Calculations with PBEsol in GPAW 26.7.0 gave the density of states near the Fermi level, lattice parameter a and density of 7 crystals with the cubic perovskite structure that contain oxygen, which are collected in the table.

\begin{tabular}{lrrr}
\hline
crystal & DOS within 0.2 eV of the Fermi level (states/eV per atom) & a (Å) & density (g/cm³) \\
\hline
BaTaO3 & 0.229 & 4.08 & 8.9 \\
TlBiO3 & 0.398 & 4.23 & 10.1 \\
CaNbO3 & 0.233 & 3.98 & 4.8 \\
BaVO3 & 0.344 & 3.92 & 6.5 \\
ScTiO3 & 0.531 & 3.80 & 4.3 \\
BaNbO3 & 0.241 & 4.07 & 6.8 \\
YTiO3 & 0.365 & 3.84 & 5.4 \\
\hline
\end{tabular}

In general, the density is higher where the lattice parameter a is larger. Against the tendency, CaNbO3 shows a larger lattice parameter a than BaVO3 (3.98 Å against 3.92 Å) together with a lower density (4.8 g/cm³ against 6.5 g/cm³). The largest lattice parameter a in the table is that of TlBiO3, at 4.23 Å, and the smallest is that of ScTiO3, at 3.80 Å. The lattice parameter a grows at each step of the series BaVO3 3.92 Å, BaNbO3 4.07 Å, BaTaO3 4.08 Å, in which one element descends its group.